The formation energy and volume per atom shown below for 8 crystals that contain silver were calculated with mBEEF, with every run done in VASP 6.6.1.

```
crystal            formation energy (eV/atom)  volume per atom (Å³)
ScAgO2 (R-3m)                           -2.53                 14.13
GaAg2BSe2S2 (C2)                        -0.36                 20.56
CuAg (Pmmn)                              0.13                 14.49
MnAlCdAgO4 (I-4)                        -1.84                 13.83
AgPt (Pmmn)                              0.00                 15.84
Cd2Ag3BiO6 (C2/m)                       -0.84                 16.14
AgPd (Pmmn)                             -0.03                 16.02
In2AgAu2 (P-3m1)                        -0.27                 20.87
```

Set against the volume per atom, the formation energy of these crystals shows no evident trend. Mean formation energy: -1.74 eV/atom for the 3 crystals that contain oxygen, -0.11 eV/atom for all others.